This table gives calculated values, not measured ones: the net spin moment per atom, volume per atom and formation energy of 9 crystals of space group R3m, obtained with PBEsol in VASP. The calculations do not produce the mean atomic mass. It comes directly from the chemical formula.

| crystal | net moment per atom (μB) | volume per atom (Å³) | mean atomic mass (u) | formation energy (eV/atom) |
|---|---|---|---|---|
| Fe2Co2Pt | 1.8 | 12.0 | 84.93 | 0.07 |
| NaGdSeS | 1.8 | 24.0 | 72.82 | -1.78 |
| MnCdTe2 | 1.3 | 32.3 | 105.64 | -0.13 |
| Mn3PO7 | 1.1 | 11.5 | 27.98 | -1.80 |
| FeNi2Cu | 0.8 | 10.8 | 59.19 | 0.04 |
| MnAsO3 | 0.8 | 12.5 | 35.57 | -1.40 |
| KCrSe2 | 0.8 | 22.8 | 62.26 | -0.79 |
| FeBiSe3 | 0.6 | 23.3 | 100.35 | -0.05 |
| CaRu2PbO6 | 0.3 | 12.0 | 54.54 | -1.41 |

In general, the mean atomic mass rises with the volume per atom, although not in every case. The tendency does not hold between MnAsO3 and FeNi2Cu: the volume per atom is 12.5 Å³ for MnAsO3 and 10.8 Å³ for FeNi2Cu, but the mean atomic mass is 35.57 u for MnAsO3 and 59.19 u for FeNi2Cu, so MnAsO3 has the lower mean atomic mass. Likewise, KCrSe2 reaches a larger volume per atom than Fe2Co2Pt, 22.8 Å³ compared with 12.0 Å³, while its mean atomic mass is lower, with 62.26 u for KCrSe2 and 84.93 u for Fe2Co2Pt. For the 3 crystals that contain oxygen, the mean volume per atom comes to 12.0 Å³. The remaining crystals average 20.9 Å³.